For 11 films that contain niobium, the density of states near the Fermi level and work function were calculated with RPBE using GPAW, and the results are given below. Relaxed structures from PBEsol served as input for the calculations reported here.

```
crystal	crystal structure	film	DOS within 0.2 eV of the Fermi level (states/eV per atom)	work function (eV)
Zr5Ti3Nb2(100)	–	8 Å, Nb at the surface	1.34	3.289
Nb2AsP(010)	Imm2	5.1 Å	0.89	4.290
NbPt2(001)	Immm	12.7 Å	0.88	5.077
Ta4Nb2C3(10-10)	–	8 Å, Nb at the surface	0.74	3.117
NbMoAs2(10-10)	P-3m1	11.5 Å	0.56	4.497
Ta3Nb2N5(11-20)	–	7 Å, Nb at the surface	0.51	3.873
Ti3Nb3Se2O10(100)	–	10 Å, Se at the surface	0.48	4.933
Ti3Nb3S2O10(100)	–	10 Å, S at the surface	0.48	5.219
TaNb3N4(10-10)	–	10 Å, Ta at the surface	0.45	3.910
TiNb3C4(110)	–	13 Å, Ti at the surface	0.39	3.423
NbC(001)	rock salt	11.1 Å	0.36	3.489
```

Within this set of crystals, the density of states near the Fermi level cannot be inferred from the work function, since no clear connection between the two is present. The density of states near the Fermi level ranges from 0.36 states/eV per atom for NbC(001) to 1.34 states/eV per atom for Zr5Ti3Nb2(100).